## Transverse speed of sound, elastic constant C11 and elastic constant C44 of crystals of space group P4/mmm

For this report, 14 crystals of space group P4/mmm were studied. Their transverse speed of sound, elastic constant C11 and elastic constant C44, as calculated with PET-OMAD-S in UPET 0.3.1, are shown in the table.

```
crystal    transverse speed of sound (km/s)  C11 (GPa)  C44 (GPa)
TiAgIr2                               2.807      369.4     142.91
Al2CuIr                               2.712      246.8     110.88
HfTaCN                                3.263      488.6     100.63
ZrMoCN                                4.139      504.6      86.88
ZrMoN2                                3.907      448.0      83.03
ZrAlC2                                4.524      384.8      72.46
CaMg2AsN                              4.241      161.0      55.18
ScHfRu2                               2.594      319.9      53.90
AuPt                                  1.290      285.1      41.15
Sc5GaAs6                              2.859      149.5      23.79
LuBi2ClO4                             2.294      174.7      23.25
YTi2S4I                               2.732      160.6      12.71
Pb2SeS                                1.713       81.3      11.15
Rb2PtCl4                              1.399       23.3       7.64
```

Looking at the elastic constant C11, the two ends of the range are ZrMoCN with 504.6 GPa and Rb2PtCl4 with 23.3 GPa. When the crystals are compared, those with a higher elastic constant C44 usually also show a higher elastic constant C11, though there may be exceptions. Al2CuIr and ZrAlC2 go against this tendency. Al2CuIr has the higher elastic constant C44 of the two (110.88 GPa against 72.46 GPa), but its elastic constant C11 (246.8 GPa) is lower than that of ZrAlC2 (384.8 GPa). The 3 crystals that contain carbon have a mean elastic constant C11 of 459.3 GPa, while the others have a mean elastic constant C11 of 220.0 GPa.